# Point defects in crystals that contain oxygen compared by maximum atomic spin moment and maximum gap near the Fermi level

For 16 point defects in crystals that contain oxygen we calculated the maximum atomic spin moment and maximum gap near the Fermi level with r2SCAN+D3(BJ), using the unnamed code. The results are collected in the table below. Before these calculations, all structures had been relaxed with r2SCAN.

| crystal | crystal structure | defect | max. spin moment of an atom (μB) | max. gap near the Fermi level (eV) |
|---|---|---|---|---|
| Nb2Cu3O8 | P-1 | Ti-doped, cell of 26 atoms | 0.67 | 0.99 |
| Na2LiRh3O6 | C2/m | Rh-on-Na antisite, cell of 36 atoms | 1.37 | 1.02 |
| Li3BiO4 | P2/c | 4.17% F | 0.23 | 1.18 |
| ZrHfSi2O8 | Cm | 12.5% V | 0.71 | 1.48 |
| Ta2O5 | Cmmm | N-doped, cell of 28 atoms | 0.59 | 1.69 |
| KNbO3 | P4mm | K vacancy, cell of 29 atoms | 0.11 | 1.94 |
| Hf3SiO8 | Immm | Sb-doped, cell of 48 atoms | 0.15 | 2.08 |
| Ba2LaTaO6 | R-3 | Ta interstitial, cell of 31 atoms | 0.18 | 2.17 |
| ScHfTaO6 | P4_2nm | Hf vacancy, cell of 35 atoms | 1.06 | 2.92 |
| Ba3MgTaNbO9 | P3m1 | Ba vacancy (site 3 of 3), cell of 29 atoms | 0.39 | 2.97 |
| Cs3NbO8 | I-42m | Cs vacancy (12-fold site), cell of 47 atoms | 0.09 | 3.20 |
| LiNbO3 | R3c | Cl-doped, cell of 40 atoms | 0.20 | 3.36 |
| YScAlInO6 | R3 | Zn-doped, cell of 40 atoms | 0.14 | 3.68 |
| ZrHf2TiO8 | I-4 | Sc-doped, cell of 24 atoms | 0.10 | 3.79 |
| K6Si2O7 | P2_1/c | K vacancy (site 1 of 3), cell of 29 atoms | 0.09 | 4.25 |
| Zr3HfO8 | I-42m | Y-doped, cell of 48 atoms | 0.06 | 4.65 |

The largest maximum gap near the Fermi level in the table belongs to Y-doped Zr3HfO8, and the smallest maximum gap near the Fermi level belongs to Ti-doped Nb2Cu3O8. The table shows an inverse tendency between maximum gap near the Fermi level and maximum atomic spin moment. A larger maximum gap near the Fermi level mostly comes with a smaller maximum atomic spin moment. When the Hf vacancy in ScHfTaO6 and Li3BiO4 with 4.17% F are compared, the tendency is reversed: the Hf vacancy in ScHfTaO6 has the larger maximum gap near the Fermi level, 2.92 eV against 1.18 eV, yet its maximum atomic spin moment is larger, 1.06 μB against 0.23 μB. The Hf vacancy in ScHfTaO6 and the Ba vacancy in Ba3MgTaNbO9 are close in maximum gap near the Fermi level, at 2.92 eV and 2.97 eV, while their maximum atomic spin moment differs noticeably: 1.06 μB for the Hf vacancy in ScHfTaO6, 0.39 μB for the Ba vacancy in Ba3MgTaNbO9.